## Effective hole mass and minimum direct gap for a set of crystals that contain arsenic

For 9 crystals that contain arsenic, the effective hole mass and minimum direct gap given below were obtained from PBE+D3 calculations carried out in CP2K. The crystal structures used here had previously been relaxed with PBEsol. The mean atomic mass is included for reference. It is derived from the formula rather than from the calculations.

| crystal | structure | hole mass (mₑ) | mean atomic mass (u) | minimum direct gap (eV) |
|---|---|---|---|---|
| Al5As4P | R3m | 0.273 | 46.6 | 2.08 |
| Al5As2P3 | I-4m2 | 0.326 | 37.8 | 1.64 |
| Ca4As2O | I4/mmm | 0.334 | 46.6 | 1.45 |
| Si2As2O | Cmc2_1 | 0.624 | 44.4 | 1.30 |
| Al5SbAs3P | R3m | 0.288 | 51.2 | 0.72 |
| K3Na3Cu6As4 | Cm | 0.465 | 54.2 | 0.71 |
| Al2Ga2B3As7 | I-4m2 | 0.193 | 53.6 | 0.68 |
| AlGa4As5 | Imm2 | 0.097 | 68.0 | 0.63 |
| GaIn5As2P4 | P1 | 0.107 | 76.5 | 0.44 |

No crystal in the table exceeds the minimum direct gap of Al5As4P (2.08 eV), and none falls below that of GaIn5As2P4 (0.44 eV). Minimum direct gap and mean atomic mass are negatively correlated in this set: crystals whose minimum direct gap is larger mostly have a lower mean atomic mass. The trend does not hold for Al5As4P and Si2As2O. Although the minimum direct gap of Al5As4P, 2.08 eV, is larger than that of Si2As2O, 1.30 eV, the mean atomic mass of Al5As4P (46.6 u) is higher than that of Si2As2O (44.4 u). Among the entries, 3 crystals contain gallium. Their mean minimum direct gap is 0.58 eV, against 1.32 eV for the rest of the table.